Quantum ESPRESSO was used to calculate bulk modulus and longitudinal speed of sound at the PBEsol level for 19 crystals that contain magnesium, and the table reports the values obtained.

| crystal | bulk modulus (GPa) | longitudinal speed of sound (km/s) |
|---|---|---|
| MgHgSe2 (P3m1) | 49 | 3.406 |
| Ba2MgWSe6 (Fm-3m) | 57 | 3.579 |
| MgHgO2 (P3m1) | 100 | 4.036 |
| BaSrMg4Sb4 (C2/m) | 40 | 4.141 |
| MgGeAs2 (I-42d) | 57 | 4.651 |
| Cs2MgZnF6 (Fm-3m) | 74 | 4.795 |
| MgAs2O6 (C2/m) | 52 | 5.015 |
| Mg3ZnSe4 (P4/mmm) | 69 | 5.172 |
| Y2MgS4 (spinel) | 66 | 5.473 |
| Mg3PbS4 (Pm-3m) | 70 | 5.478 |
| MgZn2P2 (P-3m1) | 80 | 5.681 |
| Ba2MgTeO6 (Fm-3m) | 123 | 5.943 |
| Mg4SiGe (P4/mmm) | 54 | 6.598 |
| SrMg2N2 (P-3m1) | 99 | 7.190 |
| CaMg3S4 (Pm-3m) | 72 | 7.202 |
| MgCO3 (R-3c) | 112 | 8.151 |
| Mg2TiGeO6 (R3) | 174 | 8.161 |
| Mg3ZnO4 (R-3m) | 165 | 8.228 |
| Y2MgB6 (R-3m) | 163 | 8.824 |

On the whole, bulk modulus follows longitudinal speed of sound. Entries with a higher longitudinal speed of sound mostly show a higher bulk modulus. Compare Mg4SiGe (longitudinal speed of sound 6.598 km/s, bulk modulus 54 GPa) with MgHgO2 (longitudinal speed of sound 4.036 km/s, bulk modulus 100 GPa). Here the crystal with the higher longitudinal speed of sound has the lower bulk modulus. Of all entries, Mg2TiGeO6 has the highest bulk modulus, 174 GPa, and BaSrMg4Sb4 the lowest, 40 GPa. A close match in longitudinal speed of sound between MgCO3 and Mg2TiGeO6 (8.151 km/s, 8.161 km/s) is accompanied by a clear difference in bulk modulus (112 GPa, 174 GPa). The 6 crystals that contain oxygen have a mean bulk modulus of 121 GPa. The others have a mean of 73 GPa.